For 16 crystals that contain magnesium we ran PBEsol calculations in the unnamed code. The table shows the resulting elastic constant C33, elastic constant C12 and minimum optical phonon frequency.

```
crystal       structure  C33 (GPa)  C12 (GPa)  min. optical phonon at Γ (cm⁻¹)
MgHf2ZnO6            R3        226     150.88                           113.71
MgGeO3              R-3        288     137.24                           197.06
MgNiO3              R-3        258     136.46                           268.46
MgSnO3              R-3        227     123.20                           152.85
MgGeN2             P3m1        276      96.87                           154.79
Mg2TaPt3         P4/mmm        214      77.85                            62.22
MgGeAsN            P3m1        130      47.07                           123.63
MgCdPb2P4           I-4         75      45.80                            51.57
Mg4As2Te          P-6m2         64      42.49                          −128.89
MgCdSe2            P3m1         75      42.47                            42.19
Mg2AlAuTe4        I-42m         58      39.64                            27.30
Mg5ZnSe6         P4/mmm        128      38.00                           −41.91
MgTe3           P-42_1m         26      37.70                            29.84
Mg3Hg3Te4Se2       P3m1         64      33.94                            13.97
Li4MgHg2Ge          R3m         97      27.65                            47.12
SrMg2InSn          I4mm         88      23.67                            69.55
```

Among these crystals, MgNiO3 has the highest minimum optical phonon frequency (268.46 cm⁻¹) and Mg4As2Te the lowest (−128.89 cm⁻¹). Crystals with a higher minimum optical phonon frequency tend to have a higher elastic constant C33 as well, though not in every case. Compare MgCdPb2P4 with Mg5ZnSe6: MgCdPb2P4 has a higher minimum optical phonon frequency (51.57 cm⁻¹ versus −41.91 cm⁻¹), and still its elastic constant C33 of 75 GPa is lower than the 128 GPa of Mg5ZnSe6. Crystals that contain oxygen (4 of them) have a mean minimum optical phonon frequency of 183.02 cm⁻¹, whereas the other crystals average 37.62 cm⁻¹.

In the table below, a negative phonon frequency stands for an imaginary one. An imaginary frequency means the structure is not stable in this form.